We calculated the volume per atom, minimum optical phonon frequency and maximum zone-centre phonon frequency without LO shift of 11 crystals that contain phosphorus with PET-OMAD-S, running the calculations in UPET 0.3.1. The table gathers the results.

```
crystal     structure  volume per atom (Å³)  min. optical phonon at Γ (cm⁻¹)  max. phonon at Γ, no LO shift (cm⁻¹)
Na3As2PBr2       Fmm2                29.111                            -62.4                                   631
In5Sb2P3         Imm2                28.687                             31.7                                   323
Ca2PBr           R-3m                26.121                             76.1                                   263
SrTaP2I          Ima2                26.003                            -59.3                                   499
In5AsP4            Cm                25.944                             53.1                                   332
In6AsP5            Pm                25.860                             45.3                                   329
Ga2In4AsP5         Pm                23.977                             46.1                                   348
Cu2GeSnP4         I-4                19.489                             84.9                                   349
Ta2AsP           Imm2                16.261                            125.4                                   382
ScAl2B5P8          Cm                14.554                            116.0                                   683
B6AsP5             Cm                11.867                            153.8                                   789
```

As a rough rule, crystals with a larger volume per atom tend to have a lower minimum optical phonon frequency. The trend breaks for Ca2PBr and In6AsP5: Ca2PBr has a larger volume per atom (26.121 Å³, against 25.860 Å³ for In6AsP5), but the minimum optical phonon frequency of Ca2PBr is higher, at 76.1 cm⁻¹ against 45.3 cm⁻¹. Of all the crystals listed, Na3As2PBr2 has the largest volume per atom and B6AsP5 the smallest volume per atom, with 29.111 Å³ and 11.867 Å³. Even with nearly equal volume per atom, at 26.003 Å³ for SrTaP2I and 25.860 Å³ for In6AsP5, the two crystals differ clearly in minimum optical phonon frequency, which is -59.3 cm⁻¹ and 45.3 cm⁻¹.

Newcomers are often puzzled by negative phonon frequencies in tables like this one. By convention, a negative entry marks an imaginary frequency, and an imaginary frequency tells us the structure cannot be stable in this form.